# Volume per atom, maximum zone-centre phonon frequency without LO shift and Debye temperature of crystals of space group P2/m

Below you will find 9 crystals of space group P2/m with their volume per atom, maximum zone-centre phonon frequency without LO shift and Debye temperature, all of them computed with MACE-MPA-0 in MACE.

| crystal | volume per atom (Å³) | max. phonon at Γ, no LO shift (cm⁻¹) | elastic Debye temperature (K) |
|---|---|---|---|
| NiAu2Pt | 15.8 | 187.94 | 211.8 |
| PdPtS2 | 19.2 | 393.18 | 227.1 |
| BaSrBi4O12 | 17.7 | 580.01 | 255.2 |
| Ta12AlAgPt2 | 17.3 | 180.44 | 292.9 |
| Al2CuPt | 14.3 | 306.60 | 335.7 |
| Fe2CoNi | 11.5 | 245.27 | 366.8 |
| NiMo3 | 14.5 | 194.06 | 367.9 |
| ScAlCu2O4 | 11.7 | 691.40 | 519.1 |
| Sc2AlInN4 | 11.2 | 611.77 | 711.7 |

Sc2AlInN4 has the highest Debye temperature in the table, 711.7 K, and NiAu2Pt the lowest, 211.8 K. There is a general tendency for the Debye temperature to fall as the volume per atom rises, though not in every case.

BaSrBi4O12 and NiAu2Pt go against this. The volume per atom of BaSrBi4O12 is larger (17.7 Å³ against 15.8 Å³), but its Debye temperature is higher than that of NiAu2Pt (255.2 K against 211.8 K). The 4 crystals that contain aluminium have a mean Debye temperature of 464.9 K, the others one of 285.8 K.